## Worked example: maximum gap near the Fermi level and change in volume per atom for point defects in crystals that contain selenium

This exercise uses calculated data for 8 point defects in crystals that contain selenium. The table gives maximum gap near the Fermi level and change in volume per atom, obtained with PBEsol in VASP.

<table>
<tr><th>crystal</th><th>crystal structure</th><th>defect</th><th>max. gap near the Fermi level (eV)</th><th>change in volume (%)</th></tr>
<tr><td>Zn2Cd2SeS3</td><td>Pm</td><td>16.7% Sb</td><td>0.241</td><td>4.56</td></tr>
<tr><td>ZnCd3Se2S2</td><td>Pmm2</td><td>25% As</td><td>0.365</td><td>1.21</td></tr>
<tr><td>MgSe</td><td>zinc blende</td><td>In-doped, cell of 54 atoms</td><td>2.045</td><td>1.03</td></tr>
<tr><td>Sn4Se5S3</td><td>Cm</td><td>Br-doped, cell of 24 atoms</td><td>0.205</td><td>1.01</td></tr>
<tr><td>NaPt2Se3</td><td>P6_3mc</td><td>Br-doped, cell of 24 atoms</td><td>0.396</td><td>0.43</td></tr>
<tr><td>MgZn4SeS4</td><td>R3m</td><td>P-doped, cell of 30 atoms</td><td>1.668</td><td>0.12</td></tr>
<tr><td>Mg3Zn4Se4S3</td><td>Imm2</td><td>25% P</td><td>1.472</td><td>-2.00</td></tr>
<tr><td>VTl3Se4</td><td>I-43m</td><td>25% As</td><td>0.260</td><td>-6.18</td></tr>
</table>

Look at the column for the maximum gap near the Fermi level. Its largest entry, 2.045 eV, is that of In-doped MgSe. Its smallest entry, 0.205 eV, is that of Br-doped Sn4Se5S3. We look for a trend between the change in volume per atom and the maximum gap near the Fermi level. This table shows none. Consider only the 3 crystals that contain magnesium. Their mean maximum gap near the Fermi level comes to 1.728 eV. The remaining crystals give a mean of 0.293 eV.